Table of calculated density and volume per atom: crystals of space group Immm that contain carbon

This memo collects calculated density and volume per atom for 10 crystals of space group Immm that contain carbon. The calculations were run with r2SCAN in GPAW 26.7.0. The mean atomic mass in the table is not a result of the calculations. It follows directly from the formula.

```json
[
  {"crystal": "LiC", "mean atomic mass (u)": 9.5, "density (g/cm³)": 1.3, "volume per atom (Å³)": 11.833},
  {"crystal": "NaC", "mean atomic mass (u)": 17.5, "density (g/cm³)": 1.6, "volume per atom (Å³)": 17.694},
  {"crystal": "Sc3RuC4", "mean atomic mass (u)": 35.5, "density (g/cm³)": 5.1, "volume per atom (Å³)": 11.529},
  {"crystal": "Zr3CN2", "mean atomic mass (u)": 52.3, "density (g/cm³)": 7.0, "volume per atom (Å³)": 12.366},
  {"crystal": "NbMo3SiC3", "mean atomic mass (u)": 55.6, "density (g/cm³)": 7.7, "volume per atom (Å³)": 11.935},
  {"crystal": "Hf4TiC5", "mean atomic mass (u)": 82.2, "density (g/cm³)": 11.3, "volume per atom (Å³)": 12.123},
  {"crystal": "Ta3NbSiC3", "mean atomic mass (u)": 87.5, "density (g/cm³)": 11.6, "volume per atom (Å³)": 12.576},
  {"crystal": "Ta2VC3", "mean atomic mass (u)": 74.8, "density (g/cm³)": 11.8, "volume per atom (Å³)": 10.515},
  {"crystal": "ZrW2C3", "mean atomic mass (u)": 82.5, "density (g/cm³)": 12.4, "volume per atom (Å³)": 11.086},
  {"crystal": "HfTa4C5", "mean atomic mass (u)": 96.2, "density (g/cm³)": 14.1, "volume per atom (Å³)": 11.362}
]
```

In most cases, a higher density goes together with a higher mean atomic mass. Comparing Ta2VC3 with Hf4TiC5 shows an exception. The density of Ta2VC3 is higher (11.8 g/cm³ against 11.3 g/cm³), while its mean atomic mass is lower (74.8 u against 82.2 u). Density equals mean atomic mass divided by volume per atom. For Hf4TiC5, the mean atomic mass is higher than for Ta2VC3, but the volume per atom is 12.123 Å³ against 10.515 Å³. The larger volume explains why Hf4TiC5 is still the less dense of the two.